For each of 14 crystals of space group R-3c, the minimum direct gap, lattice parameter a and density were calculated with LDA using GPAW 26.7.0 and are given in the table below.

```
crystal	minimum direct gap (eV)	a (Å)	density (g/cm³)
CdSe3C	0.6	6.2522	5.496
Ga2S3	0.8	6.0989	4.422
Cr2O3	0.9	4.7254	5.679
In2O3	1.4	5.4529	7.488
TaAgO3	1.7	5.4096	9.662
LuBS3	2.2	6.0219	4.735
AlInO3	2.3	5.1384	6.498
Al2S3	2.6	5.9860	2.977
AlGaO3	2.8	4.9534	5.294
Ga2O3	3.0	5.0020	6.422
MgSiO3	3.9	4.9575	3.300
GaBO3	4.2	4.5742	5.022
LuBO3	5.3	4.8780	7.136
Al2O3	6.3	4.7469	4.026
```

Of all entries, Al2O3 has the largest minimum direct gap (6.3 eV). The smallest belongs to CdSe3C (0.6 eV). The lattice parameter a and the minimum direct gap tend to move in opposite directions. Where the lattice parameter a is larger, the minimum direct gap is mostly smaller. The tendency does not hold for Al2S3 and Cr2O3. Although Al2S3 has the larger lattice parameter a, 5.9860 Å against 4.7254 Å, its minimum direct gap of 2.6 eV is larger than the 0.9 eV of Cr2O3. Cr2O3 and Al2O3 have nearly the same lattice parameter a (4.7254 Å and 4.7469 Å) but clearly different minimum direct gaps (0.9 eV and 6.3 eV). Expect slightly low volumes and slightly high densities from LDA, compared with measurement.